### Minimum direct gaps of crystals with the zinc-blende structure

This table gives calculated values of minimum direct gaps for 7 crystals with the zinc-blende structure. The calculations were done with MS2 in GPAW. The crystal structures used here had already been relaxed with PBEsol, which is a different method. The mean atomic mass is included for comparison. It follows from the formula rather than from the calculations.

```
crystal  mean atomic mass (u)  minimum direct gap (eV)
CdS                        72                    1.452
ZnSe                       72                    1.731
CdTe                      120                    1.020
GaAs                       72                    0.832
GaP                        50                    2.535
GaN                        42                    1.879
SiGe                       50                    2.600
```

The minimum direct gap ranges from 0.832 eV for GaAs up to 2.600 eV for SiGe. Broadly speaking, where the mean atomic mass is higher, the minimum direct gap is smaller. Not every pair follows this. The minimum direct gap of SiGe (2.600 eV) is larger than that of GaN (1.879 eV), even though SiGe has a higher mean atomic mass, 50 u against 42 u. Look at GaN 1.879 eV, GaP 2.535 eV, GaAs 0.832 eV. One element moves down its group each time, yet the minimum direct gap does not change in a single direction.